### Band gap, density and volume per atom of crystals that contain arsenic

The table below lists the band gap, density and volume per atom of 16 crystals that contain arsenic, as calculated with r2SCAN in the unnamed code.

```
crystal             band gap (eV)  density (g/cm³)  volume per atom (Å³)
Cu4Sn4AsP3 (P-43m)          0.000              5.9                  20.9
NaFeAs (P4/nmm)             0.000              5.0                  17.2
CuGe2As3 (Cc)               0.000              5.5                  22.0
Nb2AsP (Pc)                 0.000              7.2                  16.8
GaIn4Sb3As2 (Cm)            0.000              5.6                  31.1
AlCuPbAs2 (Pmmm)            0.000              5.8                  25.8
AlInSn4As2 (P-6m2)          0.000              6.2                  25.7
Ge2SnPbAs2P2 (Cm)           0.000              6.4                  22.0
TaAs (WC type)              0.000             12.2                  17.4
BaCuIrAs2 (I-4m2)           0.000              8.4                  21.5
AlIn2SbAs2 (Cm)             0.485              5.1                  28.5
Ga3SbAsP (Imm2)             0.683              5.1                  23.8
AlGa4InAs6 (Cm)             0.996              5.1                  23.7
Al3Ga2InAs6 (P31m)          1.271              4.6                  23.7
ZnGaAsS (R3m)               1.491              4.7                  21.3
GaAlAs2 (I-42d)             1.796              4.5                  22.8
```

The highest density in this set belongs to TaAs (12.2 g/cm³), and the lowest density belongs to GaAlAs2 (4.5 g/cm³). Comparing the columns shows that a smaller band gap mostly accompanies a higher density, even if the pattern has exceptions. Not every pair fits the tendency. The density of AlIn2SbAs2 (5.1 g/cm³) is higher than that of NaFeAs (5.0 g/cm³), but the band gap of AlIn2SbAs2, 0.485 eV, is larger than the 0.000 eV found for NaFeAs. If the crystals that contain gallium are taken separately, their 6 values of density average 4.9 g/cm³, whereas the others average 6.8 g/cm³.